**Outward shift of the neighbours, maximum shift of a host atom and defect formation energy for a set of lithium vacancies**

The following table collects the calculated outward shift of the neighbours, maximum shift of a host atom and defect formation energy of 10 lithium vacancies. The calculations were carried out in MACE at the MACE-MPA-0 level.

| crystal | crystal structure | defect | mean outward shift of neighbours (Å) | max. shift of a host atom (Å) | defect formation energy (eV) |
|---|---|---|---|---|---|
| LiYGa4 | P-6m2 | Li vacancy, cell of 35 atoms | -0.02 | 0.0 | 1.14 |
| LiGa4Ru | P4/mmm | Li vacancy, cell of 23 atoms | -0.06 | 0.1 | 0.91 |
| LiIn2Pt | Heusler | Li vacancy, cell of 31 atoms | -0.09 | 0.1 | 0.28 |
| LiGa2Pd | Heusler | Li vacancy, cell of 31 atoms | -0.12 | 0.1 | 0.52 |
| LiMg | Amm2 | Li vacancy, −1.5% biaxial strain in the (10-10) plane, cell of 31 atoms | -0.02 | 0.1 | 0.81 |
| CaLiSb | P4/nmm | Li vacancy, +1% biaxial strain in the (001) plane, cell of 23 atoms | 0.02 | 0.1 | 1.31 |
| Li5SbO5 | C2/m | Li vacancy (site 1 of 3), cell of 43 atoms | 0.12 | 0.2 | 3.18 |
| Li5AlAgSn | R3m | Li vacancy (next to 3 Ag, 3 Al, 7 Li and 1 Sn), cell of 31 atoms | -0.07 | 0.3 | 1.14 |
| Li7Pb2 | Cmmm | Li vacancy (site 1 of 6), cell of 35 atoms | -0.17 | 0.3 | 0.29 |
| LiMgN | Pnma | Li vacancy, cell of 23 atoms | -0.09 | 0.5 | 1.33 |

With respect to the outward shift of the neighbours, the extremes are the Li vacancy in Li5SbO5 at 0.12 Å and the Li vacancy in Li7Pb2 at -0.17 Å. The outward shift of the neighbours and the defect formation energy tend to rise together across the table. The tendency does not hold for the Li vacancy in LiMg and the Li vacancy in LiMgN. With an outward shift of the neighbours of -0.02 Å, the Li vacancy in LiMg exceeds the Li vacancy in LiMgN (-0.09 Å), but the defect formation energy of the Li vacancy in LiMg, 0.81 eV, is lower than that of the Li vacancy in LiMgN, 1.33 eV. Each defect is neutral, and its energy is computed for atoms exchanged with the pure elements.